Density and mean nearest-neighbour distance of crystals of space group C2/m

The table lists the density and mean nearest-neighbour distance of 8 crystals of space group C2/m, calculated with PBE in VASP. The formula alone fixes the mean atomic mass, so this column does not depend on the calculations. Some of these crystals exist only on paper, and calculations like these cannot show whether all of them can be made.

```
crystal	mean atomic mass (u)	density (g/cm³)	mean nearest-neighbour distance (Å)
Nb2WMo2	112	11.2	2.74
BaPd2As2	100	7.6	2.74
Mn2TeS	67	5.6	2.63
CsRbLi4Br6	60	3.4	2.76
Hf2Ti3N5	57	9.0	2.13
Sr2TaInO6	57	6.8	2.12
HfTi2SnS8	54	4.1	2.47
ZrV2N3	39	6.5	2.06
```

As a rule, the mean atomic mass is higher where the mean nearest-neighbour distance is larger. The tendency does not hold for CsRbLi4Br6 and Nb2WMo2. Although CsRbLi4Br6 has a larger mean nearest-neighbour distance (2.76 Å against 2.74 Å), its mean atomic mass is lower than that of Nb2WMo2 (60 u against 112 u).

The mean nearest-neighbour distance ranges from 2.06 Å for ZrV2N3 to 2.76 Å for CsRbLi4Br6. Compare BaPd2As2 and CsRbLi4Br6: the mean nearest-neighbour distance is 2.74 Å and 2.76 Å, nearly equal, while the mean atomic mass is 100 u and 60 u.